The table lists the minimum direct gap and volume per atom of 7 crystals that contain zinc, as calculated at the MS0 level with VASP. The column for the mean atomic mass is given by the formula and does not depend on the calculations.

```
crystal             mean atomic mass (u)  minimum direct gap (eV)  volume per atom (Å³)
Zn2HgS3 (R3m)                       71.3                    1.105                 21.75
CsZn4AsP2 (P4/mmm)                  66.4                    0.247                 22.14
Zn4Se3S (P-43m)                     66.3                    1.944                 22.02
Na2ZnSnSe3S (Cm)                    62.4                    1.141                 25.27
Mg2Zn2TeS3 (P3m1)                   50.4                    0.774                 23.53
MgZn2S3 (R3m)                       41.9                    3.023                 20.69
Mg3Zn2O5 (R-3m)                     28.4                    3.396                  9.49
```

A tendency is observed for the minimum direct gap to be smaller where the volume per atom is larger. Not every pair fits. For Na2ZnSnSe3S the volume per atom is 25.27 Å³ and the minimum direct gap is 1.141 eV. For CsZn4AsP2 they are 22.14 Å³ and 0.247 eV. The minimum direct gap of Na2ZnSnSe3S is larger, although its volume per atom is larger. Averaged over the 3 crystals that contain magnesium, the minimum direct gap is 2.398 eV. For the remaining crystals, the average is 1.109 eV. The volume per atom of CsZn4AsP2, 22.14 Å³, is close to that of Zn4Se3S, 22.02 Å³. The minimum direct gap, however, is 0.247 eV for CsZn4AsP2 and 1.944 eV for Zn4Se3S. The minimum direct gap ranges from 0.247 eV for CsZn4AsP2 to 3.396 eV for Mg3Zn2O5.